The following table presents calculated values of the Young's modulus and elastic constant C11 for 10 crystals of four elements. The calculations were performed in SevenNet 0.13.0 with SevenNet-0.

```
crystal     structure  Young's modulus (GPa)  C11 (GPa)
ZrTi2NbN4      P4/mmm                    304      452.0
Zr4Hf2B5C        P3m1                    227      277.8
HfTa2CN2         P3m1                    226      404.3
MgAl4CuO8       F-43m                    191      235.9
TiCdSO2        P4/mmm                    190      394.4
Sr2ZrSnO6        P4mm                    147      282.5
LaNbSi2O8       I-4m2                    146      286.0
Al2CoPtRu2       P4mm                    120      221.0
K2TaVS6        P4/mmm                     78      126.0
InB3Sb2P2         R3m                     75      122.1
```

The highest elastic constant C11 in the table belongs to ZrTi2NbN4, at 452.0 GPa, while the lowest is that of InB3Sb2P2, at 122.1 GPa. Crystals with a higher elastic constant C11 tend to have a higher Young's modulus as well, although the relation is not strict. The tendency does not hold for TiCdSO2 and Zr4Hf2B5C. The elastic constant C11 is 394.4 GPa for TiCdSO2 and 277.8 GPa for Zr4Hf2B5C, but the Young's modulus of TiCdSO2, 190 GPa, is lower than the 227 GPa of Zr4Hf2B5C.